Calculated band gap, mean nearest-neighbour distance and surface energy of films that contain indium

The table below lists the band gap, mean nearest-neighbour distance and surface energy of 10 films that contain indium, as calculated with r2SCAN in VASP.

```
crystal,crystal structure,film,band gap (eV),mean nearest-neighbour distance (Å),surface energy (J/m²)
InCl(100),Cmcm,6.4 Å,2.07,2.7442,0.18
In5Sb2As3(100),I-4m2,8.9 Å,0.88,2.6888,0.49
AlInAs2(11-20),R3m,4.2 Å,2.10,2.4489,0.55
Ga3In2SbAs4(100),I-4m2,8.4 Å,0.83,2.5197,0.55
AlIn2SbP2(010),Imm2,10.7 Å,0.67,2.5239,0.68
LaInO(100),P4/nmm,8.1 Å,0.00,2.5356,0.70
In3SbP2(010),Imm2,12.9 Å,0.76,2.5916,0.70
GaInP2(11-20),R3m,8.0 Å,1.63,2.3855,0.72
Ga3InAs2P2(010),Cm,6.0 Å,0.67,2.3862,0.79
AlIn2AsP2(010),Cm,6.2 Å,0.90,2.4313,0.80
```

A general tendency may be observed here: the larger the mean nearest-neighbour distance, the lower, as a rule, the surface energy. Consider, as a counterexample, LaInO(100) and AlInAs2(11-20). The mean nearest-neighbour distance is 2.5356 Å for LaInO(100) and 2.4489 Å for AlInAs2(11-20), whereas the surface energy is 0.70 J/m² and 0.55 J/m², so the surface energy of LaInO(100) is higher despite its larger mean nearest-neighbour distance. The highest surface energy in the table belongs to AlIn2AsP2(010) (0.80 J/m²), the lowest to InCl(100) (0.18 J/m²). The 5 crystals that contain phosphorus have a mean surface energy of 0.74 J/m², the others one of 0.49 J/m².